### Calculated change in volume per atom and distance to the site's neighbours for indium-doped crystals

The table lists change in volume per atom and distance to the site's neighbours for 11 indium-doped crystals. All values were calculated with PBE in VASP 6.6.1.

```
crystal	crystal structure	defect	change in volume (%)	mean distance to neighbours (Å)
Zn5CdO6	Pmm2	In-doped, cell of 24 atoms	3.047	2.1161
AlCuSi2N4	I-4	In-doped, cell of 32 atoms	2.853	2.1188
SiC	zinc blende	In-doped, cell of 32 atoms	3.136	2.1510
Cu2ZnSnS4	I-42m	In-doped, cell of 32 atoms	2.607	2.5182
CdSe	zinc blende	In-doped, cell of 32 atoms	1.116	2.7464
Pd	fcc	In-doped, cell of 27 atoms	1.079	2.8039
AlGa3Sb4	P-43m	In-doped, cell of 32 atoms	1.733	2.8305
LiAg2	P-3m1	In-doped, cell of 27 atoms	1.456	2.9404
Sb	R-3m	In-doped, cell of 32 atoms	-0.862	2.9746
Nb6SnPb	Pm-3	In-doped, cell of 32 atoms	0.076	2.9889
Mg3SbAs	Pmm2	In-doped, cell of 30 atoms	1.595	3.1067
```

The largest change in volume per atom belongs to In-doped SiC, at 3.136 %. The smallest belongs to In-doped Sb, at −0.862 %. The trend is negative. A larger change in volume per atom usually comes with a smaller distance to the site's neighbours. Not every pair fits. For In-doped Mg3SbAs, the change in volume per atom is 1.595 %, larger than the 1.079 % of In-doped Pd. Its distance to the site's neighbours of 3.1067 Å is larger than the 2.8039 Å of In-doped Pd. Split the table by whether the crystals contain antimony. The 3 that do average 0.822 % in change in volume per atom. The rest average 1.921 %.